## Calculated minimum direct gaps for crystals of space group P3m1 that contain sulfur

These 12 crystals of space group P3m1 that contain sulfur are listed with their minimum direct gaps, which we calculated with G0W0@PBE in VASP. The atoms sit where a prior r2SCAN relaxation put them. Unlike the other columns, the mean atomic mass is fixed by the formula rather than calculated.

| crystal | minimum direct gap (eV) | mean atomic mass (u) |
|---|---|---|
| Ca3SiS | 1.68 | 36.08 |
| Zn4TeSe2S | 1.22 | 72.39 |
| Mg3HgSe2S2 | 1.93 | 61.95 |
| Zn2CdSe2S | 1.95 | 72.20 |
| Mg3CdTeS3 | 2.22 | 51.14 |
| Zn2BeSe2S | 3.03 | 54.96 |
| Zn2Hg2SeS3 | 0.71 | 88.39 |
| MgZn2Se2S | 2.72 | 57.51 |
| ZnHgSeS | 0.80 | 94.25 |
| Mg2Hg2SeS3 | 1.06 | 78.12 |
| ZnCd2HgS4 | 1.21 | 77.38 |
| BaTiS3 | 1.69 | 56.28 |

Zn2BeSe2S has the largest minimum direct gap in the table, 3.03 eV, while Zn2Hg2SeS3 has the smallest, 0.71 eV. Mean atomic mass and minimum direct gap roughly move against each other: where the mean atomic mass is higher, the minimum direct gap is mostly smaller. Take MgZn2Se2S and Ca3SiS: the mean atomic mass is higher for MgZn2Se2S (57.51 u against 36.08 u), but the minimum direct gap is larger (2.72 eV against 1.68 eV). Averaged over the 5 crystals that contain mercury, the minimum direct gap is 1.14 eV, against 2.07 eV for the rest.